## Table of density of states near the Fermi level and maximum shift of a host atom for hydrogen interstitials in crystals that contain carbon

Below are the density of states near the Fermi level and maximum shift of a host atom of 13 hydrogen interstitials in crystals that contain carbon. Each value was computed with PBEsol in the unnamed plane-wave code.

```
crystal     crystal structure                                                                       defect  DOS within 0.4 eV of the Fermi level (states/eV per atom)  max. shift of a host atom (Å)
Si3C                     Imm2                                             H interstitial, cell of 41 atoms                                                       0.11                          0.051
Hf2TiC3                I4/mmm                                             H interstitial, cell of 31 atoms                                                       0.17                          0.124
HfTaC2                   R-3m                                             H interstitial, cell of 29 atoms                                                       0.26                          0.084
Nb2W2CN3                   Pm                                             H interstitial, cell of 25 atoms                                                       0.27                          0.054
HfTa4C5                  C2/m                                             H interstitial, cell of 31 atoms                                                       0.28                          0.120
Hf2Ti4C3N3                 Cm                                             H interstitial, cell of 25 atoms                                                       0.30                          0.091
Ti6AlSiC4               P-6m2                                             H interstitial, cell of 49 atoms                                                       0.31                          0.154
TaNb2C3                  P2/m                                             H interstitial, cell of 25 atoms                                                       0.31                          0.137
TaNbC2                   R-3m                                             H interstitial, cell of 29 atoms                                                       0.31                          0.154
Nb2C                CdI2 type     H interstitial, −1% biaxial strain in the (0001) plane, cell of 28 atoms                                                       0.44                          0.025
Nb2Cr2CN               P2_1/m                                             H interstitial, cell of 25 atoms                                                       0.45                          0.088
TaNbCN                   Pmm2                                             H interstitial, cell of 33 atoms                                                       0.45                          0.052
V2C                 CdI2 type  H interstitial, +2.25% biaxial strain in the (0001) plane, cell of 28 atoms                                                       0.61                          0.056
```

The density of states near the Fermi level is highest for the H interstitial in V2C (0.61 states/eV per atom) and lowest for the H interstitial in Si3C (0.11 states/eV per atom). Sorted by maximum shift of a host atom, the crystals show no systematic order in density of states near the Fermi level. The H interstitial in Si3C and the H interstitial in TaNbCN have nearly the same maximum shift of a host atom (0.051 Å and 0.052 Å) but clearly different densities of states near the Fermi level (0.11 states/eV per atom and 0.45 states/eV per atom).